## Computed lattice parameter a and formation energy of crystals of space group I4mm that contain gold

Calculations with PBEsol in Quantum ESPRESSO 7.5 supplied the lattice parameter a and formation energy shown here for 6 crystals of space group I4mm that contain gold. Mean atomic mass is not a calculated result but follows from the chemical formula.

| crystal | mean atomic mass (u) | a (Å) | formation energy (eV/atom) |
|---|---|---|---|
| In2AuSn2 | 132.8 | 3.315 | -0.0501 |
| CuAgAu | 122.8 | 2.839 | -0.0083 |
| YZnAu | 117.1 | 3.567 | -0.5434 |
| Cu2AgAuSn2 | 111.6 | 4.109 | -0.0507 |
| In2Ni3Au | 100.4 | 3.870 | -0.0488 |
| SrAuSi3 | 73.8 | 4.377 | -0.4465 |

Across the table, mean atomic mass mostly falls as lattice parameter a increases, so a larger lattice parameter a tends to mean a lower mean atomic mass. Consider In2AuSn2 and CuAgAu. Although the lattice parameter a of In2AuSn2 is larger (3.315 Å against 2.839 Å), its mean atomic mass is higher: 132.8 u against 122.8 u. SrAuSi3 has the largest lattice parameter a in the table, at 4.377 Å, and CuAgAu the smallest, at 2.839 Å.